# Maximum shift of a host atom and defect formation energy in a set of point defects in crystals that contain vanadium

Here are 10 point defects in crystals that contain vanadium. The columns show maximum shift of a host atom and defect formation energy. These are calculated values. The method is r2SCAN, and the program is VASP 6.6.1.

```
crystal   crystal structure                                     defect  max. shift of a host atom (Å)  defect formation energy (eV)
V2RuMo              Heusler        Mo-on-Ru antisite, cell of 32 atoms                          0.017                          0.54
VAlFeCo               F-43m        Co-on-Fe antisite, cell of 32 atoms                          0.022                         -0.53
TaVC                   P3m1         Ta-on-V antisite, cell of 27 atoms                          0.033                         -0.09
Ti3V2Si3           P6_3/mcm         Ti-on-V antisite, cell of 32 atoms                          0.042                          0.00
Nb2VCN2              I4/mmm         Nb-on-V antisite, cell of 30 atoms                          0.054                         -0.07
ZrVF6                 Fm-3m         Zr-on-V antisite, cell of 32 atoms                          0.073                          1.04
V2SiS2N2              P-6m2         Si-on-S antisite, cell of 28 atoms                          0.145                          3.14
HfTiVN3                P3m1               Ti vacancy, cell of 23 atoms                          0.194                          2.64
YV2InO8                 I-4  V vacancy (site 2 of 2), cell of 23 atoms                          0.324                         15.94
MgV2O6                 C2/m         Mg-on-V antisite, cell of 27 atoms                          0.991                          4.99
```

The top value of the maximum shift of a host atom belongs to the Mg-on-V antisite in MgV2O6: 0.991 Å. The bottom value belongs to the Mo-on-Ru antisite in V2RuMo: 0.017 Å. A higher defect formation energy mostly goes with a larger maximum shift of a host atom. The link is not strict. An exception is the Mo-on-Ru antisite in V2RuMo compared with the Ta-on-V antisite in TaVC. Its defect formation energy is higher: 0.54 eV versus -0.09 eV. Its maximum shift of a host atom is smaller: 0.017 Å versus 0.033 Å.

Defects are treated as neutral. Any atom added or removed is exchanged with its pure element.